Calculated maximum gap near the Fermi level and change in volume per atom for point defects in crystals that contain oxygen

We used CP2K 2026.2 with PBE to calculate the maximum gap near the Fermi level and change in volume per atom of 7 point defects in crystals that contain oxygen. The table shows what came out.

```
crystal	crystal structure	defect	max. gap near the Fermi level (eV)	change in volume (%)
BaLi2MgAsPO8	P3	25% Hg	1.0	6.857
AlAgO2	R-3m	Ge-doped, cell of 28 atoms	1.0	2.527
NbSi2BiO8	I-4m2	B-doped, cell of 36 atoms	1.4	-0.072
KNbO3	Amm2	16.7% W, −1% biaxial strain in the (100) plane	1.5	-0.508
WO3	Cmcm	25% Ta, +2.4% biaxial strain in the (010) plane	1.6	0.050
NbVO5	Pnma	Mo-doped, cell of 28 atoms	1.9	1.904
AlGaO3	R32	8.33% F	2.8	4.801
```

For these crystals, the maximum gap near the Fermi level does not follow the change in volume per atom in any obvious way. We split the table into the 3 crystals that contain niobium and the others. The mean change in volume per atom is 0.441 % for the first group and 3.559 % for the second. Of all the crystals in the table, BaLi2MgAsPO8 with 25% Hg has the largest change in volume per atom (6.857 %) and KNbO3 with 16.7% W the smallest (-0.508 %).